**Table of effective hole mass and formation energy for crystals of space group P3m1**

For this table I ran VASP 6.6.1 with rev-vdW-DF2 on 17 crystals of space group P3m1 and took their effective hole mass and formation energy from the output.

| crystal | hole mass (mₑ) | formation energy (eV/atom) |
|---|---|---|
| CuBiNF | 2.261 | -0.2785 |
| Mo4Te7Se | 1.604 | -0.2984 |
| SnPb2I6 | 1.027 | -0.9008 |
| HgPbS2 | 0.684 | -0.2041 |
| ZrSn2SeS5 | 0.587 | -0.8761 |
| AlGa4InN6 | 0.569 | -0.6164 |
| BePbS2 | 0.537 | -0.6488 |
| CdSn3O4 | 0.490 | -1.2285 |
| Al4Se3S | 0.456 | -0.7973 |
| GeBi3SbS7 | 0.417 | -0.4222 |
| HfSnSeS3 | 0.311 | -1.0266 |
| GaIn3S4 | 0.246 | -0.6122 |
| Ga4Se3S | 0.240 | -0.6010 |
| Ga5In3Se6S2 | 0.202 | -0.5476 |
| AlGaIn2Te4 | 0.160 | -0.3086 |
| Ga3InSe4 | 0.140 | -0.5279 |
| Ge2BiSbTe5 | 0.060 | -0.1384 |

The effective hole mass ranges from 0.060 mₑ for Ge2BiSbTe5 up to 2.261 mₑ for CuBiNF. As far as I can tell, knowing the formation energy of a crystal in this set tells you little about its effective hole mass. I averaged the effective hole mass separately: 0.260 mₑ for the 6 crystals that contain gallium, and 0.767 mₑ for the rest.